Table: maximum shift of a host atom and outward shift of the neighbours for point defects in crystals that contain tin

Below are 15 point defects in crystals that contain tin with their maximum shift of a host atom and outward shift of the neighbours, as calculated in UPET 0.3.1 with PET-OMat-S+D3(BJ).

| crystal | crystal structure | defect | max. shift of a host atom (Å) | mean outward shift of neighbours (Å) |
|---|---|---|---|---|
| HfSn3S8 | Cm | S vacancy (site 1 of 8), cell of 23 atoms | 0.6 | 0.02 |
| Si5SnC6 | Cm | Si-on-C antisite (site 1 of 6), cell of 24 atoms | 0.3 | 0.22 |
| ZrSnSeS3 | P3m1 | S vacancy (site 3 of 3), cell of 23 atoms | 0.7 | 0.01 |
| ZrSnSe2S2 | P3m1 | Zr-on-Sn antisite, cell of 24 atoms | 0.1 | −0.02 |
| HfSnSe3S | P3m1 | S-on-Hf antisite, cell of 24 atoms | 0.1 | −0.10 |
| SiSnC2 | P3m1 | Si vacancy (site 1 of 3), cell of 35 atoms | 0.5 | 0.35 |
| InCuSn2P4 | I-4 | Sn-on-Cu antisite, cell of 32 atoms | 0.3 | 0.26 |
| TiSnSe3S | P3m1 | Se-on-S antisite, cell of 24 atoms | 0.1 | 0.05 |
| CuAgHgSnTe4 | I-4 | Hg-on-Cu antisite, cell of 32 atoms | 0.3 | 0.26 |
| Sn2SeS3 | P3m1 | Se vacancy, cell of 23 atoms | 0.6 | 0.02 |
| HfSiGe2Sn4O16 | Fmmm | Sn vacancy (site 1 of 2), cell of 23 atoms | 0.1 | 0.04 |
| Cu2ZnSnS4 | I-42m | Cu vacancy, cell of 31 atoms | 0.1 | −0.10 |
| Hf2SnS6 | P-3m1 | S vacancy (site 1 of 3), cell of 35 atoms | 0.1 | 0.07 |
| PtSnS4 | P-3m1 | S vacancy (next to 3 Pt), cell of 23 atoms | 0.0 | 0.03 |
| Sn4SeS7 | Pm | S vacancy (site 6 of 7), cell of 23 atoms | 0.7 | 0.01 |

Averaged over the 10 crystals that contain sulfur, the outward shift of the neighbours is 0.00 Å. For the rest it is 0.23 Å. The maximum shift of a host atom and the outward shift of the neighbours show no obvious trend against each other in this set.